## Table of transverse speed of sound, shear modulus and maximum zone-centre phonon frequency without LO shift across crystals of space group P4/mmm

Using PET-OMat-S in UPET, we computed the transverse speed of sound, shear modulus and maximum zone-centre phonon frequency without LO shift of 14 crystals of space group P4/mmm. The table summarizes what came out.

| crystal | transverse speed of sound (km/s) | shear modulus (GPa) | max. phonon at Γ, no LO shift (cm⁻¹) |
|---|---|---|---|
| ZrCrCN | 4.6 | 133 | 597.88 |
| Mn4FeCo3 | 3.4 | 96 | 301.89 |
| LaVN2 | 3.4 | 71 | 533.16 |
| MnCoNi6 | 3.2 | 91 | 279.47 |
| MnFe6Co | 3.2 | 85 | 313.00 |
| MnCr2Fe | 3.1 | 76 | 276.90 |
| FeNi6Pt | 2.9 | 89 | 273.24 |
| CoPtSi4 | 2.6 | 47 | 387.58 |
| NbMo | 2.5 | 59 | 246.78 |
| PtWMo2 | 2.5 | 95 | 212.47 |
| Li5InP | 2.4 | 14 | 450.85 |
| NaLaAsI | 2.1 | 21 | 168.24 |
| ZnPt | 2.1 | 63 | 189.00 |
| Pt4SiGe | 1.9 | 56 | 372.33 |

The table shows a positive tendency between transverse speed of sound and shear modulus. A higher transverse speed of sound mostly comes with a higher shear modulus. A counterexample: LaVN2 (transverse speed of sound 3.4 km/s, shear modulus 71 GPa) and PtWMo2 (transverse speed of sound 2.5 km/s, shear modulus 95 GPa). The transverse speed of sound of LaVN2 is higher, yet its shear modulus is lower.